### Results for crystals with the half-Heusler structure: lattice parameter a and band gap

The table below lists the lattice parameter a and band gap of 16 crystals with the half-Heusler structure, calculated with r2SCAN in VASP 6.6.1.

| crystal | a (Å) | band gap (eV) |
|---|---|---|
| KNaSe | 7.3012 | 2.5 |
| CaMgGe | 6.7600 | 0.9 |
| CaCuBi | 6.6496 | 0.0 |
| LuPdBi | 6.6153 | 0.0 |
| MgCdGe | 6.4109 | 0.0 |
| MgCuSn | 6.1764 | 0.0 |
| ZnAuAs | 6.1509 | 0.0 |
| GaAgSi | 6.0430 | 0.0 |
| TaAlPt | 6.0353 | 0.8 |
| NbCoSb | 5.9368 | 0.0 |
| TiNiSn | 5.9081 | 0.5 |
| ScRhS | 5.9046 | 0.0 |
| TiCoAs | 5.5681 | 1.4 |
| NiPtSi | 5.5656 | 0.0 |
| NiRuSi | 5.4711 | 0.0 |
| NaZnN | 5.2728 | 0.0 |

The lattice parameter a ranges from 5.2728 Å for NaZnN to 7.3012 Å for KNaSe. In this table, the band gap and the lattice parameter a show no clear relation. The 3 crystals that contain nickel have a mean lattice parameter a of 5.6483 Å, the others one of 6.2173 Å.